For 10 crystals that contain manganese we compute the volume per atom, degree of spin polarisation near the Fermi level, density and net spin moment per atom with PBE in VASP. The table gives the values. Calculations with PBE usually give slightly larger volumes than measurements, and hence slightly lower densities.

```
crystal            volume per atom (Å³)  degree of spin polarisation (%)  density (g/cm³)  net moment per atom (μB)
MnZnO2 (I4_1/amd)                 10.74                               72             5.89                      1.24
Mn4FeNi5 (P4/mmm)                 12.27                               58             7.70                      2.12
Mn2As (P4/nmm)                    13.72                               46             7.45                      1.67
MnAl4Cu (I422)                    15.39                               45             4.07                      0.19
MnSn (P4/mmm)                     18.71                               27             7.71                      1.69
MnCoRh6 (P-6m2)                   13.60                               21            11.16                      0.04
Mn3Co2Pt5 (P2/m)                  14.28                               18            14.63                      1.65
Mn2PbSb (P-6m2)                   21.30                               11             8.55                      1.61
Mn2FeCo2 (I4/mmm)                 10.73                               11             8.78                      0.79
MnPd2Ru (Pmmm)                    14.60                                4            10.49                      0.90
```

MnZnO2 has the highest degree of spin polarisation near the Fermi level in the table (72 %), and MnPd2Ru has the lowest degree of spin polarisation near the Fermi level (4 %). Sorting by density, we find that the degree of spin polarisation near the Fermi level mostly falls as the density rises.

A case that does not fit is the comparison of MnCoRh6 (density 11.16 g/cm³, degree of spin polarisation near the Fermi level 21 %) with Mn2PbSb (density 8.55 g/cm³, degree of spin polarisation near the Fermi level 11 %), where the higher density is accompanied by a higher degree of spin polarisation near the Fermi level. Mn4FeNi5 and MnAl4Cu also depart from the tendency. Mn4FeNi5 has the higher density of the two, at 7.70 g/cm³ against 4.07 g/cm³, yet its degree of spin polarisation near the Fermi level of 58 % is higher than the 45 % of MnAl4Cu. The mean degree of spin polarisation near the Fermi level is 17 % among the 3 crystals that contain cobalt and 38 % among the others. Mn4FeNi5 and MnSn have nearly the same density (7.70 g/cm³ and 7.71 g/cm³), but clearly different values of the degree of spin polarisation near the Fermi level (58 % and 27 %).